Mean nearest-neighbour distance and surface energy of films that contain molybdenum

For this part of the report we calculated the mean nearest-neighbour distance and surface energy of 12 films that contain molybdenum using PBEsol in GPAW 26.7.0, and the results are collected in the table.

```
crystal          crystal structure    film  mean nearest-neighbour distance (Å)  surface energy (J/m²)
BaMoS4(001)                 I4_1/a  16.2 Å                                 2.35                  0.175
MoP4(001)                     C2/c   8.1 Å                                 2.22                  1.197
WMoO4(010)                    Cmmm  14.0 Å                                 1.94                  1.456
CoMoGe2(100)                  P2_1   4.8 Å                                 2.44                  1.531
TaMoSi2Ge2(100)               C2/m   4.1 Å                                 2.54                  1.841
VMo2Si5Ge(010)                  Cm   4.5 Å                                 2.49                  2.176
TiMoSi2(110)                P2_1/m   9.2 Å                                 2.45                  2.218
RuMoGe2(100)                  P2_1  14.7 Å                                 2.47                  2.281
TiMoSi4(110)                  F222   8.1 Å                                 2.48                  2.579
NbMo(110)                CsCl type  13.6 Å                                 2.72                  2.875
WMo3(010)                     Immm   6.7 Å                                 2.65                  3.327
WMo(001)                      Imma  13.3 Å                                 2.67                  3.345
```

Of all the crystals in the table, WMo(001) has the highest surface energy (3.345 J/m²) and BaMoS4(001) the lowest (0.175 J/m²). Crystals with a larger mean nearest-neighbour distance mostly also have a higher surface energy. This does not hold for TaMoSi2Ge2(100) and RuMoGe2(100), though: the mean nearest-neighbour distance of TaMoSi2Ge2(100) is larger (2.54 Å compared with 2.47 Å), yet its surface energy is lower than that of RuMoGe2(100) (1.841 J/m² compared with 2.281 J/m²).